## Crystals of three elements: volume per atom, formation energy and density

The table lists the volume per atom, formation energy and density of 12 crystals of three elements. All values were calculated with PBE in Quantum ESPRESSO.

| crystal | volume per atom (Å³) | formation energy (eV/atom) | density (g/cm³) |
|---|---|---|---|
| TaNbP2 (C2) | 15.948 | −1.000 | 8.74 |
| Li4S3O (P3m1) | 14.631 | −1.012 | 1.99 |
| ZrVN2 (P-6m2) | 10.336 | −1.222 | 6.84 |
| TaAl2Ru3 (P4/mmm) | 14.429 | −0.655 | 10.32 |
| ScAuSe2 (I4_1/amd) | 22.754 | −0.888 | 7.30 |
| Y3In2N5 (Immm) | 14.035 | −0.921 | 6.70 |
| In2PN (R3m) | 21.054 | 0.097 | 5.41 |
| SrInN (P4_2/mmc) | 22.561 | −0.155 | 5.31 |
| Zr2Hf2N3 (R3m) | 13.641 | −1.500 | 10.11 |
| Na2V3Cl8 (R-3m) | 23.821 | −1.390 | 2.59 |
| In2SbP (P3m1) | 31.198 | −0.115 | 5.09 |
| Cu6AgPt (P-6m2) | 13.091 | −0.031 | 10.85 |

The formation energy of In2PN is the highest in this set, at 0.097 eV/atom. At the other end, Zr2Hf2N3 has a formation energy of −1.500 eV/atom. Within this set, the volume per atom does not follow the formation energy in any evident way. The 4 crystals that contain indium have a mean formation energy of −0.274 eV/atom. For the others, the mean is −0.962 eV/atom.